# Data brief on crystals of 5 elements: static permittivity, Young's modulus and volume per atom

For 8 crystals of 5 elements, I give the static permittivity, Young's modulus and volume per atom below. These are calculated values, obtained with PBE as implemented in VASP 6.6.1.

\begin{tabular}{lrrrr}
\hline
crystal & structure & static relative permittivity & Young's modulus (GPa) & volume per atom (Å³) \\
\hline
CsRbKScH6 & F-43m & 14 & 29.25 & 20.090 \\
BaScAlB2O7 & R3 & 7 & 59.91 & 16.514 \\
Ba4ZrHfSn2O12 & I4/mmm & 31 & 229.53 & 14.847 \\
BaTiAlBO6 & R3 & 13 & 63.78 & 13.514 \\
ZrHfTiGeO8 & P2 & 19 & 133.71 & 12.835 \\
LaYScAlO6 & R3 & 27 & 210.94 & 12.041 \\
NaLiMgC2O6 & R3 & 8 & 75.07 & 10.658 \\
HfSiGeSnO8 & P2 & 20 & 247.85 & 10.519 \\
\hline
\end{tabular}

As a rule, the static permittivity is higher where the Young's modulus is higher, with some exceptions. I note an exception in NaLiMgC2O6 and CsRbKScH6. The Young's modulus is 75.07 GPa for NaLiMgC2O6 and 29.25 GPa for CsRbKScH6, and the static permittivity is 8 and 14, so the static permittivity of NaLiMgC2O6 is lower. For the 3 entries that contain hafnium, the mean static permittivity comes to 23. For the others it is 14. For static permittivity, the range runs from 7 for BaScAlB2O7 up to 31 for Ba4ZrHfSn2O12.